### Computed Poisson's ratio, shear modulus and mean nearest-neighbour distance in crystals of three elements

Below are 21 crystals of three elements. Their Poisson's ratio, shear modulus and mean nearest-neighbour distance come from PET-MAD-S 1.6 calculations run in UPET.

```
crystal                     Poisson's ratio  shear modulus (GPa)  mean nearest-neighbour distance (Å)
HfNbO4 (Pc)                           0.314                   95                               2.0603
Zr3HfO8 (C222)                        0.421                   29                               2.0705
HfTi2C3 (I4/mmm)                      0.192                  174                               2.1607
Sc4GaN5 (R-3m)                        0.234                  137                               2.2071
HfNF (half-Heusler)                   0.352                   75                               2.2243
ZrHf5N6 (P2/m)                        0.257                  131                               2.2532
Sc4CN3 (Pm-3m)                        0.179                  148                               2.2623
MgCd3O4 (Pm-3m)                       0.316                   62                               2.3113
TiAl5Ru6 (Cmmm)                       0.277                  104                               2.5873
Hf5TiSi4 (P4/m)                       0.204                   94                               2.5902
RuWGe2 (Heusler)                      0.344                   68                               2.6509
YBi3Cl12 (Im-3m)                      0.345                   12                               2.6709
ZnCd3Te4 (Pm)                         0.342                   14                               2.7439
Sb2Te2S (P2_1/m)                      0.251                   12                               2.7745
Cd5Se4S (Immm)                        0.297                   32                               2.7915
Pt5SnPb (P4/mmm)                      0.375                   41                               2.8139
CsCdCl3 (cubic perovskite)            0.285                   17                               2.8451
Li3AuI4 (I4/mmm)                      0.298                   12                               2.9335
Zn3SnTe4 (Pm-3m)                      0.252                   32                               2.9501
In2TeSe (R-3m)                        0.325                   18                               2.9960
Sr3GeSe4 (Pm-3m)                      0.237                   31                               3.0759
```

- Crystals with a larger mean nearest-neighbour distance mostly have a lower shear modulus, though not in every case.
- One case against the tendency: Hf5TiSi4 has a mean nearest-neighbour distance of 2.5902 Å and Zr3HfO8 one of 2.0705 Å, but the shear modulus of Hf5TiSi4 (94 GPa) is higher than that of Zr3HfO8 (29 GPa).
- The mean nearest-neighbour distance is almost equal for HfNF (2.2243 Å) and Sc4CN3 (2.2623 Å), but the shear modulus is 75 GPa for the first and 148 GPa for the second.